The table below lists surface energy and density of states near the Fermi level for 16 films that contain iridium, calculated with PBEsol in Quantum ESPRESSO.

```json
[
  {"crystal": "Al2CuIr(110)", "crystal structure": "P4/mmm", "film": "8.4 Å", "surface energy (J/m²)": 1.6, "DOS within 0.2 eV of the Fermi level (states/eV per atom)": 0.426},
  {"crystal": "LaIr2Si2(100)", "crystal structure": "P4/nmm", "film": "4.2 Å", "surface energy (J/m²)": 1.7, "DOS within 0.2 eV of the Fermi level (states/eV per atom)": 0.557},
  {"crystal": "TiIrO4(010)", "crystal structure": "Cmmm", "film": "6.5 Å", "surface energy (J/m²)": 0.9, "DOS within 0.2 eV of the Fermi level (states/eV per atom)": 0.621},
  {"crystal": "IrGe(010)", "crystal structure": "Pnma", "film": "3.6 Å", "surface energy (J/m²)": 1.4, "DOS within 0.2 eV of the Fermi level (states/eV per atom)": 0.649},
  {"crystal": "AlIr(110)", "crystal structure": "CsCl type", "film": "4.2 Å", "surface energy (J/m²)": 2.4, "DOS within 0.2 eV of the Fermi level (states/eV per atom)": 0.735},
  {"crystal": "IrS2(001)", "crystal structure": "Pa-3", "film": "5.7 Å", "surface energy (J/m²)": 0.9, "DOS within 0.2 eV of the Fermi level (states/eV per atom)": 0.892},
  {"crystal": "ScIr3(111)", "crystal structure": "Cu3Au type", "film": "6.7 Å", "surface energy (J/m²)": 2.4, "DOS within 0.2 eV of the Fermi level (states/eV per atom)": 0.976},
  {"crystal": "VIr3(111)", "crystal structure": "Cu3Au type", "film": "6.6 Å", "surface energy (J/m²)": 2.9, "DOS within 0.2 eV of the Fermi level (states/eV per atom)": 1.016},
  {"crystal": "CuIr2(101)", "crystal structure": "I4/mcm", "film": "3.5 Å", "surface energy (J/m²)": 1.7, "DOS within 0.2 eV of the Fermi level (states/eV per atom)": 1.047},
  {"crystal": "PdIr(10-11)", "crystal structure": "R-3m", "film": "7.1 Å", "surface energy (J/m²)": 2.4, "DOS within 0.2 eV of the Fermi level (states/eV per atom)": 1.356},
  {"crystal": "PtIr(010)", "crystal structure": "Pmmn", "film": "7.7 Å", "surface energy (J/m²)": 2.8, "DOS within 0.2 eV of the Fermi level (states/eV per atom)": 1.364},
  {"crystal": "Co2PtIr(100)", "crystal structure": "I-4m2", "film": "3.7 Å", "surface energy (J/m²)": 2.7, "DOS within 0.2 eV of the Fermi level (states/eV per atom)": 1.569},
  {"crystal": "Co3IrRu(110)", "crystal structure": "I4mm", "film": "5.5 Å", "surface energy (J/m²)": 3.1, "DOS within 0.2 eV of the Fermi level (states/eV per atom)": 1.639},
  {"crystal": "Pd3Ir(010)", "crystal structure": "P2_1/m", "film": "7.7 Å", "surface energy (J/m²)": 2.2, "DOS within 0.2 eV of the Fermi level (states/eV per atom)": 1.648},
  {"crystal": "Ni2Ir3(100)", "crystal structure": "C2/m", "film": "3.8 Å", "surface energy (J/m²)": 3.0, "DOS within 0.2 eV of the Fermi level (states/eV per atom)": 1.813},
  {"crystal": "RhIr3(100)", "crystal structure": "I4/mmm", "film": "3.8 Å", "surface energy (J/m²)": 3.2, "DOS within 0.2 eV of the Fermi level (states/eV per atom)": 2.030}
]
```

Density of states near the Fermi level and surface energy tend to rise together: where density of states near the Fermi level is higher, surface energy is usually higher. The tendency does not hold for Pd3Ir(010) and VIr3(111). With density of states near the Fermi level values of 1.648 states/eV per atom and 1.016 states/eV per atom, the surface energy of Pd3Ir(010) is lower: 2.2 J/m² against 2.9 J/m².